### Calculated band gap, formation energy and shortest interatomic distance for crystals that contain oxygen

This table holds the band gap, formation energy and shortest interatomic distance of 6 crystals that contain oxygen, calculated with PBEsol in the unnamed plane-wave code. The mean atomic mass needs no calculation beyond the formula itself.

| crystal | band gap (eV) | formation energy (eV/atom) | shortest distance (Å) | mean atomic mass (u) |
|---|---|---|---|---|
| BaO (zinc blende) | 2.3 | -2.531 | 2.54 | 77 |
| BaO (CsCl type) | 1.8 | -2.338 | 2.84 | 77 |
| BaZrO3 (cubic perovskite) | 3.2 | -3.379 | 2.09 | 55 |
| Nb2O5 (C2/c) | 2.6 | -2.703 | 1.80 | 38 |
| V2O5 (P2_1/m) | 1.5 | -2.313 | 1.56 | 26 |
| V2O5 (Pmmn) | 1.8 | -2.321 | 1.58 | 26 |

Of all entries, V2O5 (P2_1/m) comes out with the highest formation energy (-2.313 eV/atom). The lowest formation energy is that of BaZrO3, at -3.379 eV/atom. Sorting by band gap roughly reverses the order by formation energy, since larger band gaps tend to come with lower formation energies.